Table of mean nearest-neighbour distance and band gap for single layers that contain sulfur

Below are 10 single layers that contain sulfur with their mean nearest-neighbour distance and band gap. The values come from PBE calculations in the unnamed plane-wave code.

| crystal | mean nearest-neighbour distance (Å) | band gap (eV) |
|---|---|---|
| Sn3Se5S | 2.70 | 0.8 |
| Hf4Se7S | 2.65 | 0.6 |
| In4TeSeS2 | 2.61 | 1.3 |
| HfSnS4 | 2.57 | 0.3 |
| Bi2P2Te2SeS3 | 2.52 | 0.8 |
| TiSeS | 2.47 | 0.0 |
| TaPtS4 | 2.44 | 0.0 |
| Ga4TeSeS2 | 2.43 | 1.4 |
| Al4TeSeS2 | 2.40 | 1.5 |
| ReMoS4 | 2.40 | 0.0 |

TaPtS4 and Ga4TeSeS2 have nearly the same mean nearest-neighbour distance (2.44 Å and 2.43 Å) but clearly different band gaps (0.0 eV and 1.4 eV). The band gap does not follow the mean nearest-neighbour distance in any evident way in these data. For the 4 crystals that contain tellurium, the mean band gap is 1.2 eV. The remaining crystals give 0.3 eV.